The following table gives minimum direct gaps for 10 crystals of four elements. The values were obtained from PBE0 calculations performed with the unnamed code. All calculations start from geometries previously relaxed with PBEsol. The mean atomic mass requires no calculation beyond the formula and is given for reference.

\begin{tabular}{lrrr}
\hline
crystal & structure & mean atomic mass (u) & minimum direct gap (eV) \\
\hline
Al6Sb3As2P & P3m1 & 59.0 & 1.792 \\
ZnCdSn2O4 & Pmm2 & 59.9 & 2.629 \\
Li2NbVO6 & R-3 & 25.4 & 3.294 \\
SrSc2SnO6 & R32 & 39.2 & 3.656 \\
KLaTi2O6 & I-42m & 37.0 & 4.223 \\
HfTiPb2O6 & P4/mmm & 73.7 & 4.330 \\
Li2Cu2TeO6 & C2/m & 33.1 & 4.810 \\
Ba2HfTiO6 & Pmm2 & 59.7 & 4.905 \\
Li2TaNbO6 & R-3 & 38.4 & 5.211 \\
ZrHfTi2O8 & Pm & 41.1 & 5.378 \\
\hline
\end{tabular}

For these crystals, minimum direct gap and mean atomic mass vary largely independently of one another. With minimum direct gap values of 4.810 eV and 4.905 eV, Li2Cu2TeO6 and Ba2HfTiO6 are close in this respect. Their mean atomic mass, however, is 33.1 u and 59.7 u respectively.

Whether all of these crystals can be made is not addressed by calculations of this type, and some of them are purely hypothetical.